## The minimum direct gap and effective hole mass of crystals that contain tellurium

This table gives the minimum direct gap and effective hole mass of 8 crystals that contain tellurium. The figures were calculated, using optB86b-vdW within VASP. Note for reference: the atomic positions and cells were relaxed with PBE+D3(BJ) before these calculations were run. The mean atomic mass is simply read off from the formula of each crystal, not obtained from the calculations.

| crystal | minimum direct gap (eV) | hole mass (mₑ) | mean atomic mass (u) |
|---|---|---|---|
| W4Te3Se5 (P3m1) | 1.008 | 1.2 | 126.08 |
| MoTeSe (P6_3mc) | 1.304 | 1.1 | 100.84 |
| W2TeSe3 (P2_1/m) | 0.981 | 1.0 | 122.03 |
| Mo2TeS3 (Pmn2_1) | 1.115 | 0.9 | 69.28 |
| W2TeS3 (Pmn2_1) | 1.167 | 0.8 | 98.58 |
| Bi4Te3S3 (Cm) | 0.440 | 0.3 | 131.49 |
| BiSbTe2S (R3m) | 0.497 | 0.2 | 123.60 |
| Ga2TeSe (P-3m1) | 0.335 | 0.1 | 86.50 |

There is a tendency, rather than a strict rule, for a larger effective hole mass to accompany a larger minimum direct gap. Compare W4Te3Se5 with W2TeS3. The effective hole mass is 1.2 mₑ for W4Te3Se5 and 0.8 mₑ for W2TeS3, so W4Te3Se5 has the larger effective hole mass, but its minimum direct gap is smaller: 1.008 eV against 1.167 eV. For the minimum direct gap, the extremes are MoTeSe (1.304 eV) and Ga2TeSe (0.335 eV), the former being the largest and the latter the smallest.